# Calculated Fermi velocity, maximum atomic spin moment and degree of spin polarisation near the Fermi level of crystals of the Cu3Au type

For 6 crystals of the Cu3Au type, the Fermi velocity, maximum atomic spin moment and degree of spin polarisation near the Fermi level were calculated with VASP 6.6.1 at the PBE level. The results are given in the table. The calculations were based on structures relaxed in advance with PBEsol. The mean atomic mass is not a result of the calculations but follows directly from the chemical formula.

| crystal | mean Fermi velocity (×10⁵ m/s) | max. spin moment of an atom (μB) | mean atomic mass (u) | degree of spin polarisation (%) |
|---|---|---|---|---|
| MnPt3 | 4.20 | 3.7 | 160 | 27 |
| CuRu3 | 3.31 | 0.5 | 92 | 9 |
| AlFe3 | 2.90 | 2.3 | 49 | 19 |
| FeNi3 | 2.88 | 2.8 | 58 | 60 |
| GaFe3 | 2.77 | 2.3 | 59 | 11 |
| Co3Mo | 2.51 | 0.3 | 68 | 9 |

Crystals with a higher degree of spin polarisation near the Fermi level tend to have a larger maximum atomic spin moment as well. A departure from this tendency is seen for FeNi3 and MnPt3. Although the degree of spin polarisation near the Fermi level of FeNi3 (60 %) is higher than that of MnPt3 (27 %), its maximum atomic spin moment is smaller, at 2.8 μB against 3.7 μB.